Here are 8 sulfur vacancies in crystals that contain sulfur together with their outward shift of the neighbours, maximum shift of a host atom and gap between filled and empty levels. These values are calculated, not measured: the method is r2SCAN, and the program is the unnamed code.

| crystal | crystal structure | defect | mean outward shift of neighbours (Å) | max. shift of a host atom (Å) | gap between filled and empty levels (eV) |
|---|---|---|---|---|---|
| Zn2Cd2SeS3 | P3m1 | S vacancy (next to 4 Cd), cell of 31 atoms | -0.369 | 0.46 | 1.575 |
| Ge4Te3S | Cm | S vacancy, cell of 31 atoms | -0.710 | 2.35 | 0.000 |
| Zn5Se2S3 | R3m | S vacancy (site 2 of 3), cell of 29 atoms | -0.222 | 0.52 | 1.845 |
| HfSn3SeS7 | R3m | S vacancy (site 1 of 3), cell of 23 atoms | 0.143 | 0.51 | 0.166 |
| MgHgS2 | P-4m2 | S vacancy, cell of 31 atoms | -0.211 | 0.76 | 1.912 |
| MgIn4HgS8 | F-43m | S vacancy (next to 3 In and 1 Mg), cell of 27 atoms | -0.034 | 1.23 | 1.129 |
| SiS2 | I-42d | S vacancy, cell of 23 atoms | -0.334 | 0.49 | 3.086 |
| BaS2 | C2/c | S vacancy, cell of 23 atoms | -0.506 | 0.51 | 1.907 |

Comparing maximum shift of a host atom with outward shift of the neighbours, we find no clear relation between the two in this table. The largest outward shift of the neighbours in the table belongs to the S vacancy in HfSn3SeS7 (0.143 Å). The smallest belongs to the S vacancy in Ge4Te3S (-0.710 Å).